For 9 crystals of four elements, SevenNet calculations at the SevenNet-0 level give the formation energy, Young's modulus and mean nearest-neighbour distance shown below.

\begin{tabular}{lrrr}
\hline
crystal & formation energy (eV/atom) & Young's modulus (GPa) & mean nearest-neighbour distance (Å) \\
\hline
YScNb2O8 (P2) & -3.0726 & 108.96 & 1.9815 \\
LaTaSi2O8 (I-4m2) & -2.8685 & 163.31 & 1.7542 \\
Sr2TaSnO6 (P4/mmm) & -2.5712 & 179.66 & 2.2111 \\
Ba2LiAlO4 (P4/mmm) & -2.4634 & 89.67 & 2.1014 \\
Sr2ZrPbO6 (P4mm) & -2.4460 & 96.27 & 2.2091 \\
SiSn2PbO8 (P2) & -1.5918 & 164.72 & 1.9299 \\
Ca8Bi3SbO2 (Amm2) & -1.5605 & 53.81 & 2.7200 \\
Sn2Te2SeS (C2/m) & -0.2480 & 21.44 & 2.7511 \\
Na2GaBC2 (P-6m2) & 0.5021 & 71.24 & 2.1583 \\
\hline
\end{tabular}

As Young's modulus rises, formation energy mostly falls. Against this tendency, the Young's modulus of Sr2TaSnO6 exceeds that of YScNb2O8 (179.66 GPa against 108.96 GPa), while its formation energy is higher: -2.5712 eV/atom against -3.0726 eV/atom.